The table lists the formation energy, volume per atom and density of 6 crystals that contain nitrogen. All values were calculated with PBE in CP2K.

| crystal | structure | formation energy (eV/atom) | volume per atom (Å³) | density (g/cm³) |
|---|---|---|---|---|
| YAlGaN3 | Cc | −1.150 | 13.160 | 4.8 |
| Ga5InAs4N2 | Pm | −0.113 | 20.203 | 5.4 |
| HfTiTaNbN4 | P2 | −1.464 | 10.661 | 10.8 |
| ZrHf2C2N | P-3m1 | −1.378 | 12.329 | 10.9 |
| HfTiN2 | P-3m1 | −1.504 | 11.099 | 9.5 |
| AlIn2N3 | Cmc2_1 | −0.373 | 14.174 | 5.8 |

- Of all crystals listed, Ga5InAs4N2 has the largest volume per atom (20.203 Å³). HfTiTaNbN4 has the smallest volume per atom (10.661 Å³).
- The volume per atom generally increases with the formation energy. This holds for most, though not necessarily all, of the crystals.
- Compare HfTiTaNbN4 with HfTiN2. The formation energy is −1.464 eV/atom for HfTiTaNbN4 and −1.504 eV/atom for HfTiN2. The volume per atom, however, is 10.661 Å³ for HfTiTaNbN4 and 11.099 Å³ for HfTiN2, so that of HfTiTaNbN4 is smaller.
- The mean volume per atom is 11.363 Å³ for the 3 crystals that contain hafnium. It is 15.846 Å³ for all other crystals listed.

The calculations do not establish that each crystal can be made. Some of the crystals exist only on paper.